Computed volume per atom and formation energy of crystals that contain scandium

The following 11 crystals that contain scandium were calculated with r2SCAN+D3(BJ). The program was the unnamed code. The table shows their volume per atom and formation energy.

```
crystal,structure,volume per atom (Å³),formation energy (eV/atom)
ScGaTe3,P3m1,31.86,-0.602
ScInTe3,P3m1,34.65,-0.721
ScAlTe3,P3m1,31.45,-0.735
Sc4C3N,Pm-3m,12.28,-0.800
ScSiTe3,P-31m,30.49,-0.814
ScB5N6,P3m1,10.49,-0.836
ScInN2,C2/m,11.89,-1.097
ScAl2InN4,P3m1,12.53,-1.248
ScAlN2,C2/m,9.80,-1.773
Sc4GaN5,R-3m,10.84,-1.857
ScAuF4,Cmmm,16.14,-2.815
```

On the whole, the volume per atom is larger where the formation energy is higher. This is a tendency, not a law. ScB5N6 is an exception. Its formation energy is higher than that of ScAuF4 (-0.836 eV/atom against -2.815 eV/atom). Yet its volume per atom, 10.49 Å³, is smaller than that of ScAuF4, 16.14 Å³. Among these crystals, the volume per atom of ScInTe3 is largest, namely 34.65 Å³. That of ScAlN2 is smallest, namely 9.80 Å³. On average, the volume per atom is 32.11 Å³ for the 4 crystals that contain tellurium, and 12.00 Å³ for the rest.